The change in volume per atom and distance to the site's neighbours in this table belong to 7 point defects in crystals that contain silicon and result from calculations with LDA in CP2K.

| crystal | crystal structure | defect | change in volume (%) | mean distance to neighbours (Å) |
|---|---|---|---|---|
| Si4Ge3 | Imm2 | As-doped, cell of 28 atoms | 0.3 | 2.42 |
| CdSiP2 | I-42d | Ni-doped, cell of 32 atoms | -0.9 | 2.14 |
| Si4Ge7Sn | P3m1 | Al-doped, cell of 36 atoms | 0.3 | 2.50 |
| Si6Ge5C | Cm | 6.67% P | -1.1 | 2.29 |
| Si3Ge | P3m1 | 25% As | 0.0 | 2.41 |
| NiSi | Pnma | 12.5% Ga, −0.5% biaxial strain in the (001) plane | 0.9 | 2.45 |
| SiGe3 | P-6m2 | 25% Sb | 5.2 | 2.65 |

You can see a tendency for the distance to the site's neighbours to be larger where the change in volume per atom is larger. The tendency breaks for Ni-doped CdSiP2 and Si6Ge5C with 6.67% P. With -0.9 % against -1.1 %, the change in volume per atom of Ni-doped CdSiP2 is larger, yet its distance to the site's neighbours (2.14 Å) is smaller than that of Si6Ge5C with 6.67% P (2.29 Å). Of all entries, SiGe3 with 25% Sb shows the largest change in volume per atom (5.2 %) and Si6Ge5C with 6.67% P the smallest (-1.1 %).